For 19 crystals that contain aluminium, I give the densities of states near the Fermi level below. These are calculated values, obtained with vdW-DF-cx as implemented in SIESTA. Before these calculations, all structures were relaxed with PBE. I took the mean atomic mass from the formula, not from the calculations.

| crystal | structure | mean atomic mass (u) | DOS within 0.2 eV of the Fermi level (states/eV per atom) |
|---|---|---|---|
| Al4P2S3 | P-6m2 | 30 | 0.19 |
| Al2Cu3Ag3 | R-3m | 71 | 0.27 |
| Al2Cu2Ag | R3m | 58 | 0.29 |
| Al2H | R-3m | 18 | 0.30 |
| Al2Cu3Pt3 | R-3m | 104 | 0.31 |
| Al2NiRu | P4/mmm | 53 | 0.35 |
| Al5Ni2Cu2Ir | Cm | 57 | 0.36 |
| AlCu2Pt | Cmmm | 87 | 0.37 |
| Al4CuIr | I422 | 61 | 0.38 |
| Al5CoNi4 | P4/m | 43 | 0.51 |
| AlNiCu2 | Cmmm | 53 | 0.52 |
| AlCu2Ir | Cmmm | 87 | 0.56 |
| Al2Cu3Ir3 | R-3m | 103 | 0.65 |
| Al3Co2CuW2 | Pmmm | 79 | 0.78 |
| Ti2AlGa | Pmmm | 48 | 0.82 |
| Al4Co2WMo | Pmm2 | 63 | 0.83 |
| TiAlCoIr | P4mm | 82 | 0.84 |
| TiAlCoAg | P4mm | 60 | 0.89 |
| Al4RuMo | Cmmm | 51 | 0.91 |

Of all entries, Al4RuMo shows the highest density of states near the Fermi level, 0.91 states/eV per atom. At the other end is Al4P2S3, with 0.19 states/eV per atom. There is no evident trend connecting the mean atomic mass with the density of states near the Fermi level in these data. The 3 crystals that contain titanium have a mean density of states near the Fermi level of 0.85 states/eV per atom. The others average 0.47 states/eV per atom. Caveat: calculations of this kind say nothing about whether all of these crystals can be made, and some have only been described on paper.